# Table of crystals that contain selenium with density and volume per atom

Below are 8 crystals that contain selenium. Their density and volume per atom were calculated with PBE+D3(BJ). The program was VASP.

```
crystal,density (g/cm³),volume per atom (Å³)
TiSe (CsCl type),6.7,15.65
WSe2 (P6_3/mmc),9.5,19.88
GeSe (Pnma),5.3,23.56
K2Se (antifluorite),2.4,36.83
HgSe (P3_121),9.9,23.51
InSe8 (P-3m1),4.7,29.22
ZrSe3 (P2_1/m),5.9,23.03
SnSe2 (P-3m1),6.0,25.58
```

HgSe has the highest density, with 9.9 g/cm³. K2Se has the lowest, with 2.4 g/cm³. The density and the volume per atom tend to move in opposite directions. There may be exceptions. An exception is HgSe. Its density of 9.9 g/cm³ is higher than the 6.7 g/cm³ of TiSe. Its volume per atom of 23.51 Å³ is larger than the 15.65 Å³ of TiSe. Why is HgSe denser than TiSe, although its volume per atom is larger? Density equals mean atomic mass divided by volume per atom. The mean atomic mass of HgSe is 140 u, against 63 u for TiSe. That difference accounts for the higher density.